Crystals of space group I-4 that contain oxygen and their calculated density, band gap and lattice parameter c

Calculations with WC in SIESTA 5.4.2 provide the density, band gap and lattice parameter c of the 8 crystals of space group I-4 that contain oxygen compiled below. The column for mean atomic mass is derived from the formula and does not depend on the calculations.

```
crystal    density (g/cm³)  mean atomic mass (u)  band gap (eV)    c (Å)
LiGePO4               3.06                 24.93            3.0   7.1988
SiGeO4                3.12                 27.45            4.5   7.4090
LiAlGeO4              3.28                 24.36            3.8   8.1546
K2BaGeO4              3.70                 44.02            2.9   8.8818
Zr2TiSiO8             5.21                 32.20            3.1  10.4288
ZrTi2SnO8             5.57                 36.14            2.1  10.5601
Zr2TiNbO8             5.76                 37.60            0.0  10.3702
ZrHf2TiO8             7.97                 52.01            3.4  10.3532
```

Among the entries, the largest lattice parameter c belongs to ZrTi2SnO8, at 10.5601 Å, and the smallest to LiGePO4, at 7.1988 Å. For the majority of entries, a higher density is accompanied by a larger lattice parameter c. The tendency does not hold for ZrHf2TiO8 relative to Zr2TiSiO8: with 7.97 g/cm³ against 5.21 g/cm³, ZrHf2TiO8 has the higher density, but its lattice parameter c of 10.3532 Å is smaller than that of Zr2TiSiO8, 10.4288 Å. The calculations say nothing about whether all of these crystals can be made, and some of them exist only on paper.